### Calculated defect formation energy and maximum shift of a host atom for titanium interstitials

The table below gives the defect formation energy and maximum shift of a host atom for 9 titanium interstitials. All numbers come from PET-MAD-S 1.6 calculations run in UPET.

```
crystal    crystal structure                                                                    defect  defect formation energy (eV)  max. shift of a host atom (Å)
Ba2TiNbO6             P4/mmm                                         Ti interstitial, cell of 31 atoms                           4.7                          0.486
Ti2N                I4_1/amd                                         Ti interstitial, cell of 31 atoms                           4.5                          1.057
HfTiSi2               Pmc2_1                                         Ti interstitial, cell of 33 atoms                           4.4                          1.049
Ti3MoN2                 Imm2  Ti interstitial, −3% biaxial strain in the (001) plane, cell of 31 atoms                           4.0                          1.259
ZrTiInC                P-6m2                                         Ti interstitial, cell of 33 atoms                           3.8                          1.940
TiNbAlC                P-3m1                                         Ti interstitial, cell of 33 atoms                           2.7                          1.753
Ti5Ge3              P6_3/mcm                                         Ti interstitial, cell of 33 atoms                           2.5                          0.250
TiSiC2                   R3m                                         Ti interstitial, cell of 29 atoms                           2.0                          0.755
Ti3Ag               P6_3/mmc                                         Ti interstitial, cell of 25 atoms                           0.4                          1.932
```

There is no obvious pattern linking the defect formation energy to the maximum shift of a host atom in these data. Of all crystals in the table, the Ti interstitial in Ba2TiNbO6 has the highest defect formation energy, at 4.7 eV. The Ti interstitial in Ti3Ag has the lowest defect formation energy, at 0.4 eV.